**Computed elastic constant C11, transverse speed of sound and Poisson's ratio of crystals that contain magnesium**

Below are 11 crystals that contain magnesium with their elastic constant C11, transverse speed of sound and Poisson's ratio. Each value was calculated in SevenNet with SevenNet-0.

| crystal | C11 (GPa) | transverse speed of sound (km/s) | Poisson's ratio |
|---|---|---|---|
| Mg2Cu3O5 (R3m) | 170.5 | 2.2 | 0.41 |
| Mg2HfSnO6 (R3) | 269.1 | 3.5 | 0.28 |
| MgHfO3 (R-3) | 263.3 | 3.1 | 0.30 |
| Mg2TiSiO6 (R3) | 319.9 | 4.7 | 0.29 |
| MgZnCd2O4 (P3m1) | 134.5 | 2.1 | 0.39 |
| MgHfCdGeO6 (R3) | 294.8 | 3.3 | 0.30 |
| MgTiO3 (R-3c) | 354.3 | 4.8 | 0.30 |
| Mg2GeSnO6 (R3) | 285.5 | 3.7 | 0.29 |
| MgCdSe2 (P-4m2) | 71.5 | 1.9 | 0.34 |
| Mg3HgSeS3 (P3m1) | 69.2 | 2.1 | 0.35 |
| MgHgTeSe (R3m) | 54.7 | 1.4 | 0.37 |

In most cases, the elastic constant C11 is higher where the transverse speed of sound is higher. This is a tendency, not a rule. Mg2HfSnO6 is an exception. Its transverse speed of sound is higher than that of MgHfCdGeO6 (3.5 km/s against 3.3 km/s). Yet its elastic constant C11 is lower: 269.1 GPa against 294.8 GPa.